## Crystals of space group F-43m: mean nearest-neighbour distance, density of states near the Fermi level and density

The table holds 13 crystals of space group F-43m. It lists their mean nearest-neighbour distance, density of states near the Fermi level and density. GPAW was used to compute these with PBE.

| crystal | mean nearest-neighbour distance (Å) | DOS within 0.2 eV of the Fermi level (states/eV per atom) | density (g/cm³) |
|---|---|---|---|
| ScZrPd4 | 2.8012 | 0.87 | 8.865 |
| MnCoNi2 | 2.4681 | 1.46 | 8.295 |
| TaPd5 | 2.7178 | 0.52 | 12.321 |
| ZrCu5 | 2.5760 | 0.57 | 8.218 |
| Li2InRh | 2.7384 | 0.37 | 6.082 |
| Ni2AuSn | 2.7080 | 0.64 | 11.761 |
| MnNiRhSn | 2.6838 | 0.76 | 9.352 |
| Mg2AuGe | 2.9198 | 0.51 | 6.894 |
| LuZnAlPd | 2.8379 | 0.41 | 8.818 |
| NbNiWMo | 2.7077 | 1.23 | 11.718 |
| AlCoNiRu | 2.5217 | 1.00 | 8.262 |
| Ag2AuBi | 3.0231 | 0.50 | 12.134 |
| Fe2NiSi | 2.4499 | 0.88 | 7.279 |

- The density of states near the Fermi level mostly falls as the mean nearest-neighbour distance grows. A few crystals may break this pattern.
- ScZrPd4 and ZrCu5 go against this tendency. ScZrPd4 has the larger mean nearest-neighbour distance, 2.8012 Å against 2.5760 Å. Yet its density of states near the Fermi level is higher, 0.87 states/eV per atom against 0.57 states/eV per atom.
- Mg2AuGe and Li2InRh are also an exception. Mg2AuGe has the larger mean nearest-neighbour distance, with 2.9198 Å against 2.7384 Å. Yet its density of states near the Fermi level is higher, with 0.51 states/eV per atom against 0.37 states/eV per atom.
- Ni2AuSn and NbNiWMo have nearly the same mean nearest-neighbour distance, 2.7080 Å and 2.7077 Å. Their density of states near the Fermi level differs clearly, 0.64 states/eV per atom against 1.23 states/eV per atom.